## Calculated volume per atom, longitudinal speed of sound and density of crystals that contain molybdenum

The table lists the volume per atom, longitudinal speed of sound and density of 11 crystals that contain molybdenum, calculated with PBEsol in GPAW.

| crystal | structure | volume per atom (Å³) | longitudinal speed of sound (km/s) | density (g/cm³) |
|---|---|---|---|---|
| Ta2Mo | P-3m1 | 16.8 | 4.578 | 15.072 |
| TaNbMo | P3m1 | 16.7 | 4.982 | 12.241 |
| Nb2RuMo | P4/mmm | 15.8 | 6.122 | 10.032 |
| Mo2AsP | Pmm2 | 15.0 | 6.818 | 8.237 |
| TiIrWMo | F-43m | 15.0 | 5.529 | 14.409 |
| WMoSiGe3 | Amm2 | 14.5 | 6.393 | 10.036 |
| MoSiGe | C2/m | 14.1 | 7.370 | 7.736 |
| MoTeO6 | P4mm | 13.5 | 8.178 | 4.901 |
| Ni8WMo | P4/m | 11.3 | 6.021 | 11.041 |
| MoSi3C4 | P3m1 | 11.0 | 9.777 | 4.321 |
| TaMoC2 | Imm2 | 10.7 | 7.145 | 11.645 |

- The highest longitudinal speed of sound in the table belongs to MoSi3C4, at 9.777 km/s. The lowest longitudinal speed of sound belongs to Ta2Mo, at 4.578 km/s.
- Where the longitudinal speed of sound is higher, the density is usually lower.
- TaMoC2 and Nb2RuMo run against this tendency: TaMoC2 has the higher longitudinal speed of sound (7.145 km/s against 6.122 km/s), yet its density is higher (11.645 g/cm³ against 10.032 g/cm³).
- The mean longitudinal speed of sound is 7.847 km/s among the 3 crystals that contain silicon and 6.172 km/s among the others.